# Crystals of two elements: calculated electronic permittivity and band gap

For 9 crystals of two elements we calculated the electronic permittivity and band gap with PBE+D3(BJ), using VASP, and the results are collected in the table below. All structures were relaxed with PBEsol before these calculations.

| crystal | structure | electronic relative permittivity | band gap (eV) |
|---|---|---|---|
| ZnTe | zinc blende | 8.86 | 1.34 |
| SiC | zinc blende | 6.96 | 1.36 |
| Si3N4 | Fd-3m | 5.24 | 3.40 |
| Si3N4 | I-43d | 4.66 | 4.10 |
| Si3N4 | P6_3/m | 4.25 | 4.31 |
| CsI | rock salt | 2.85 | 4.04 |
| CaF2 | fluorite | 2.29 | 7.42 |
| CaF2 | Pmc2_1 | 2.27 | 6.42 |
| AlF3 | R-3c | 1.95 | 7.82 |

On the whole, crystals with a higher electronic permittivity tend to have a smaller band gap, although the trend is not without exceptions. A counterexample is Si3N4 (I-43d), whose electronic permittivity (4.66) is higher than that of CsI (2.85) but whose band gap (4.10 eV) is larger than the value for CsI (4.04 eV). Across the table, the band gap ranges from 1.34 eV for ZnTe to 7.82 eV for AlF3.